For 15 films with (010) faces we give the surface energy, work function and density of states near the Fermi level. All values were computed with PBE using GPAW.

| crystal | crystal structure | film | surface energy (J/m²) | work function (eV) | DOS within 0.2 eV of the Fermi level (states/eV per atom) |
|---|---|---|---|---|---|
| CuSe2(010) | Pnnm | 12.5 Å | 0.14 | 5.108 | 0.526 |
| TiNbGe4(010) | Amm2 | 9.3 Å | 1.29 | 4.367 | 0.555 |
| HfTi2N3(010) | Immm | 6.5 Å | 1.31 | 2.662 | 0.385 |
| PdPtSi2(010) | P2_1/m | 5.3 Å | 1.34 | 4.701 | 0.439 |
| NiPdSi2(010) | P2_1/m | 3.4 Å | 1.43 | 4.568 | 0.527 |
| MoSi2C3(010) | Imm2 | 9.7 Å | 1.54 | 5.210 | 0.359 |
| TiIrSi2(010) | Pmc2_1 | 9.3 Å | 1.54 | 4.725 | 0.693 |
| TiTaSiGe(010) | Cm | 5.4 Å | 1.68 | 4.267 | 0.840 |
| HfSi(010) | Pnma | 5.7 Å | 1.80 | 3.797 | 0.386 |
| ZrHfNiP(010) | P2_1/m | 5.4 Å | 2.06 | 3.559 | 1.179 |
| ZrHfN(010) | Cmmm | 15.4 Å | 2.12 | 3.305 | 0.651 |
| TaNb(010) | Cmme | 9.4 Å | 2.23 | 4.649 | 1.447 |
| Fe3Co2Ni(010) | Cmmm | 17.5 Å | 2.32 | 4.741 | 0.961 |
| AlMo3(010) | Immm | 6.6 Å | 2.44 | 4.759 | 0.917 |
| Nb2WCN2(010) | Amm2 | 4.4 Å | 2.98 | 3.700 | 0.875 |

The density of states near the Fermi level ranges from 0.359 states/eV per atom for MoSi2C3(010) to 1.447 states/eV per atom for TaNb(010). Crystals with a higher surface energy mostly have a higher density of states near the Fermi level as well.

MoSi2C3(010) and TiNbGe4(010) go against this: MoSi2C3(010) has the higher surface energy (1.54 J/m² against 1.29 J/m²), yet its density of states near the Fermi level is lower (0.359 states/eV per atom against 0.555 states/eV per atom). The 3 crystals that contain niobium have a mean density of states near the Fermi level of 0.959 states/eV per atom. The others average 0.655 states/eV per atom.